## Point defects in crystals that contain aluminium: change in volume per atom and distance to the site's neighbours

Recorded below are the change in volume per atom and distance to the site's neighbours of 13 point defects in crystals that contain aluminium. Every value was calculated with PBE using GPAW 26.7.0.

| crystal | crystal structure | defect | change in volume (%) | mean distance to neighbours (Å) |
|---|---|---|---|---|
| TaAl5 | P6_322 | 10% Hg | 4.755 | 2.944 |
| Ta3AlC2 | P6_3/mmc | 25% Fe | -1.074 | 2.883 |
| Al | fcc | Si-doped, cell of 27 atoms | -0.471 | 2.845 |
| Li2AlGaTe4 | I-4 | 25% Br | 2.853 | 2.791 |
| Al4W | I4/m | V-doped, cell of 25 atoms | -0.169 | 2.780 |
| Al2GaSb3 | Imm2 | Sn-doped, cell of 30 atoms | 0.090 | 2.657 |
| AlIn2AsP2 | P3m1 | Mg-doped, cell of 24 atoms | 1.029 | 2.558 |
| AlGa5As6 | C222 | Ge-doped, cell of 24 atoms | 1.409 | 2.535 |
| Al5Ga3As8 | P3m1 | Zn-doped, cell of 48 atoms | -0.161 | 2.478 |
| Al5GaAs6 | Cm | Ge-doped, cell of 36 atoms | 0.291 | 2.468 |
| AlCuSeS | R3m | 14.3% Pt | 0.202 | 2.424 |
| Al4Ga2As5P | P3m1 | 25% Be | -4.564 | 2.328 |
| AlGaH6 | Imma | Hg-doped, cell of 32 atoms | 5.921 | 1.893 |

TaAl5 with 10% Hg shows the largest distance to the site's neighbours in the table (2.944 Å), Hg-doped AlGaH6 the smallest (1.893 Å). Ordering the crystals by change in volume per atom does not bring the distance to the site's neighbours into any recognisable order.